Net spin moment per atom, density and volume per atom of crystals of space group C2/m

We now look at 8 crystals of space group C2/m. Their net spin moment per atom, density and volume per atom, as given below, come from PBEsol calculations carried out in VASP.

| crystal | net moment per atom (μB) | density (g/cm³) | volume per atom (Å³) |
|---|---|---|---|
| VO2 | 0.33 | 4.145 | 11.075 |
| Fe9CoPt2 | 2.22 | 10.946 | 12.031 |
| VAu4 | 0.00 | 17.043 | 16.346 |
| Fe3Ni8Ru | 1.12 | 9.367 | 10.905 |
| Fe3Ni8Pt | 1.18 | 10.375 | 11.099 |
| FePd3 | 1.00 | 11.139 | 13.979 |
| MnFe2 | 0.00 | 8.911 | 10.350 |
| Mn2NiIr | 0.00 | 12.609 | 11.878 |

There is a general tendency for the volume per atom to be larger in crystals whose density is higher. Compare Fe3Ni8Ru with VO2. Although the density of Fe3Ni8Ru (9.367 g/cm³) is higher than that of VO2 (4.145 g/cm³), the volume per atom of Fe3Ni8Ru (10.905 Å³) is smaller than that of VO2 (11.075 Å³). Density follows directly from two quantities: the mean atomic mass and the volume per atom. Dividing the first, in u, by the second, in Å³, and multiplying by 1.6605 yields g/cm³. For the volume per atom, the two extremes are VAu4, at 16.346 Å³, and MnFe2, at 10.350 Å³.